**Table of change in volume per atom and distance to the site's neighbours for point defects in crystals that contain selenium**

The 9 point defects in crystals that contain selenium in the table below were calculated with optB88-vdW in SIESTA, and for each we give the change in volume per atom and distance to the site's neighbours.

<table>
<tr><th>crystal</th><th>crystal structure</th><th>defect</th><th>change in volume (%)</th><th>mean distance to neighbours (Å)</th></tr>
<tr><td>Ta2Mo2Se7S</td><td>P3m1</td><td>14.3% As</td><td>−0.616</td><td>2.557</td></tr>
<tr><td>TiSnSe4</td><td>P3m1</td><td>Cl-doped, cell of 24 atoms</td><td>−0.338</td><td>2.662</td></tr>
<tr><td>Mo4Te2Se3S3</td><td>P3m1</td><td>8.33% Sb</td><td>3.032</td><td>2.723</td></tr>
<tr><td>CrMoSe2S2</td><td>P3m1</td><td>12.5% P</td><td>−1.692</td><td>2.431</td></tr>
<tr><td>Sn2Se3S</td><td>P2_1/m</td><td>25% In</td><td>−3.276</td><td>2.772</td></tr>
<tr><td>HgSe</td><td>P3_221</td><td>S-doped, cell of 24 atoms</td><td>−0.973</td><td>2.530</td></tr>
<tr><td>Sn4Se3S5</td><td>P3m1</td><td>8.33% Bi</td><td>0.563</td><td>2.887</td></tr>
<tr><td>NaLiCu2Se2</td><td>P4mm</td><td>12.5% Br</td><td>13.562</td><td>3.157</td></tr>
<tr><td>Bi5SbTe5Se4</td><td>P3m1</td><td>25% I</td><td>4.142</td><td>3.264</td></tr>
</table>

The change in volume per atom ranges from −3.276 % for Sn2Se3S with 25% In to 13.562 % for NaLiCu2Se2 with 12.5% Br. As a rule, though not a strict one, the distance to the site's neighbours increases along with the change in volume per atom. Ta2Mo2Se7S with 14.3% As and Sn2Se3S with 25% In run against this pattern. Ta2Mo2Se7S with 14.3% As has the larger change in volume per atom (−0.616 % vs. −3.276 %), and still its distance to the site's neighbours, 2.557 Å, is smaller than the 2.772 Å found for Sn2Se3S with 25% In. The 5 crystals that contain sulfur have a mean change in volume per atom of −0.398 %, compared with 4.098 % for the rest.